### Crystals of space group C2 that contain oxygen: minimum direct gaps

Let us work through a set of 9 crystals of space group C2 that contain oxygen. Their minimum direct gaps were calculated with GPAW at the PBEsol level and are listed below. A relaxation with PBE provided the crystal structures for these calculations. The mean atomic mass needs no calculation of the electronic structure. The formula is enough to give it.

```
crystal      minimum direct gap (eV)  mean atomic mass (u)
ScAlSi2O7                        4.6                  21.8
TiSi2O6                          4.2                  22.2
Na4ZrCO6                         3.5                  24.3
ScGaSi2O7                        3.9                  25.7
LiAlAs2O7                        3.1                  26.9
LiScAs2O7                        3.5                  28.5
ScInSi2O7                        3.4                  29.8
Al3BiAs2O12                      1.8                  35.1
HfSiSn2O8                        3.1                  47.7
```

Of all the crystals listed, ScAlSi2O7 has the largest minimum direct gap, 4.6 eV, while Al3BiAs2O12 has the smallest, 1.8 eV. Comparing the columns, crystals with a larger minimum direct gap mostly have a lower mean atomic mass.

Compare ScInSi2O7 and LiAlAs2O7. ScInSi2O7 has the larger minimum direct gap, 3.4 eV against 3.1 eV. But its mean atomic mass, 29.8 u, is higher than the 26.9 u of LiAlAs2O7. If we pick out the 3 crystals that contain arsenic, their mean minimum direct gap is 2.8 eV, compared with 3.8 eV for the remaining ones. A simple case is ScAlSi2O7 4.6 eV, ScGaSi2O7 3.9 eV, ScInSi2O7 3.4 eV. Moving down the group, the minimum direct gap decreases at every step.